Calculated with SevenNet-0 in SevenNet, the formation energy and mean nearest-neighbour distance of 13 crystals that contain vanadium are listed here. The mean atomic mass column follows directly from each formula.

```
crystal	structure	formation energy (eV/atom)	mean nearest-neighbour distance (Å)	mean atomic mass (u)
VTl2CS	P-6m2	0.3325	2.46	100.8
V4Fe4Bi3Sb	P-43m	0.1671	2.55	98.0
Rb2VAsP	Immm	-0.0590	2.75	65.6
TaVW2	Pmmm	-0.1591	2.72	149.9
VRuSi4	P4/mmm	-0.3146	2.49	44.1
NbV5Pt2	P-4m2	-0.3999	2.40	92.2
VMo7N8	P3m1	-0.5581	2.11	52.2
V2AsC	P6_3/mmc	-0.5800	2.19	47.2
VMoN2	P-6m2	-0.6004	2.10	43.7
V4N	Pm-3m	-0.6349	2.10	43.6
Ta2VCN2	P3m1	-0.6999	2.19	75.5
Ti2VSi2	P4/mbm	-0.7574	2.47	40.6
V6CN2	P-31m	-0.8471	2.01	38.4
```

Crystals with a higher formation energy mostly have a higher mean atomic mass as well. An exception is VRuSi4. Its formation energy, -0.3146 eV/atom, is higher than that of Ta2VCN2, -0.6999 eV/atom, but its mean atomic mass, 44.1 u, is lower than the 75.5 u of Ta2VCN2. Split by whether they contain nitrogen, the crystals give mean formation energies of -0.6681 eV/atom for the 5 that do and -0.2213 eV/atom for the others. The formation energy is highest for VTl2CS and lowest for V6CN2.